For 8 crystals of space group R-3m, the formation energy and Young's modulus are given in the following table. The values were obtained from calculations with rev-vdW-DF2 in VASP.

```
crystal  formation energy (eV/atom)  Young's modulus (GPa)
SnPbCl4                       -1.19                   20.3
CoCl2                         -0.68                   29.5
MnCl2                         -1.17                   31.0
FeCl2                         -0.84                   36.5
NiBr2                         -0.60                   37.2
NiCl2                         -0.76                   42.7
Sb4Se3                        -0.19                   58.6
As4Se3                        -0.09                   72.7
```

The highest formation energy in the table is found for As4Se3 (-0.09 eV/atom), and the lowest formation energy for SnPbCl4 (-1.19 eV/atom). A higher formation energy mostly goes with a higher Young's modulus in this table, but not in every case. Not all crystals follow the trend, as CoCl2 and FeCl2 show. The formation energy is higher for CoCl2 (-0.68 eV/atom versus -0.84 eV/atom), but the Young's modulus of CoCl2, 29.5 GPa, is lower than that of FeCl2, 36.5 GPa. A mean formation energy of -0.93 eV/atom is found for the 5 crystals that contain chlorine, and one of -0.29 eV/atom for all the others.